# Calculated density of states near the Fermi level, distance to the site's neighbours and change in volume per atom of point defects in crystals that contain tungsten

We report the density of states near the Fermi level, distance to the site's neighbours and change in volume per atom of 8 point defects in crystals that contain tungsten, calculated at the LDA level with the unnamed plane-wave code.

```json
[
  {"crystal": "WMo3N4", "crystal structure": "P3m1", "defect": "4.17% O", "DOS within 0.4 eV of the Fermi level (states/eV per atom)": 0.414, "mean distance to neighbours (Å)": 2.2162, "change in volume (%)": 0.21},
  {"crystal": "WMoN2", "crystal structure": "P3m1", "defect": "6.25% O", "DOS within 0.4 eV of the Fermi level (states/eV per atom)": 0.412, "mean distance to neighbours (Å)": 2.1932, "change in volume (%)": 0.25},
  {"crystal": "WSiC2", "crystal structure": "P6_3mc", "defect": "12.5% Bi", "DOS within 0.4 eV of the Fermi level (states/eV per atom)": 0.354, "mean distance to neighbours (Å)": 2.2516, "change in volume (%)": 3.53},
  {"crystal": "WB", "crystal structure": "I4_1/amd", "defect": "5% Ta", "DOS within 0.4 eV of the Fermi level (states/eV per atom)": 0.302, "mean distance to neighbours (Å)": 2.3461, "change in volume (%)": 0.34},
  {"crystal": "Ti5WC6", "crystal structure": "C2/m", "defect": "B-doped, cell of 36 atoms", "DOS within 0.4 eV of the Fermi level (states/eV per atom)": 0.272, "mean distance to neighbours (Å)": 2.1724, "change in volume (%)": 0.54},
  {"crystal": "WMo2C3", "crystal structure": "P-6m2", "defect": "Cr-doped, cell of 24 atoms", "DOS within 0.4 eV of the Fermi level (states/eV per atom)": 0.219, "mean distance to neighbours (Å)": 2.1251, "change in volume (%)": -1.63},
  {"crystal": "WSiGe", "crystal structure": "Cmmm", "defect": "8.33% Sn", "DOS within 0.4 eV of the Fermi level (states/eV per atom)": 0.201, "mean distance to neighbours (Å)": 2.7126, "change in volume (%)": 1.33},
  {"crystal": "Ta2W2CN3", "crystal structure": "Cmm2", "defect": "Hf-doped, cell of 32 atoms", "DOS within 0.4 eV of the Fermi level (states/eV per atom)": 0.132, "mean distance to neighbours (Å)": 2.2262, "change in volume (%)": 0.83}
]
```

Crystals with a larger change in volume per atom tend to have a larger distance to the site's neighbours as well. For B-doped Ti5WC6 and WMo3N4 with 4.17% O the pattern is reversed: B-doped Ti5WC6 leads in change in volume per atom (0.54 % against 0.21 %), yet its distance to the site's neighbours is smaller (2.1724 Å against 2.2162 Å). Another counterexample comes from Hf-doped Ta2W2CN3 and WB with 5% Ta. Although Hf-doped Ta2W2CN3 shows the larger change in volume per atom of the two, at 0.83 % against 0.34 %, its distance to the site's neighbours is smaller, with 2.2262 Å for Hf-doped Ta2W2CN3 and 2.3461 Å for WB with 5% Ta. The mean distance to the site's neighbours comes to 2.1938 Å across the 4 crystals that contain carbon, and to 2.3670 Å across the others.